PBEsol calculations in VASP supplied the Debye temperature, density and Poisson's ratio of the 11 crystals that contain tellurium in the following table.

```
crystal                elastic Debye temperature (K)  density (g/cm³)  Poisson's ratio
Sn4Te3Se (P4/mmm)                                228            6.485           0.2455
Be6Te5S (Cm)                                     360            4.860           0.2242
Na2Sb2TeSe3 (Pm)                                 226            5.088           0.2581
Zn2AlAgTe4 (I-42m)                               209            5.564           0.3190
In2TeSe (P4/mmm)                                 209            6.703           0.3033
Mg2ZnCdTe2O2 (Pm)                                249            5.427           0.3385
TiRuTe (half-Heusler)                            336            8.242           0.3397
BeTeO4 (I-4)                                     287            3.715           0.1893
AlGaAg2Te4 (I-4)                                 190            5.718           0.3396
PtSnTe4 (P2/m)                                   177            8.464           0.3402
InCuTe2 (I-42d)                                  199            6.079           0.3198
```

The density ranges from 3.715 g/cm³ for BeTeO4 to 8.464 g/cm³ for PtSnTe4. On the whole, the Poisson's ratio is higher where the density is higher. Sn4Te3Se and Mg2ZnCdTe2O2 do not fit the pattern. With 6.485 g/cm³, Sn4Te3Se has a higher density than Mg2ZnCdTe2O2 with 5.427 g/cm³, yet the Poisson's ratio of Sn4Te3Se (0.2455) is lower than that of Mg2ZnCdTe2O2 (0.3385). The same holds for In2TeSe relative to AlGaAg2Te4. Its density is higher (6.703 g/cm³ against 5.718 g/cm³), while its Poisson's ratio is lower (0.3033 against 0.3396).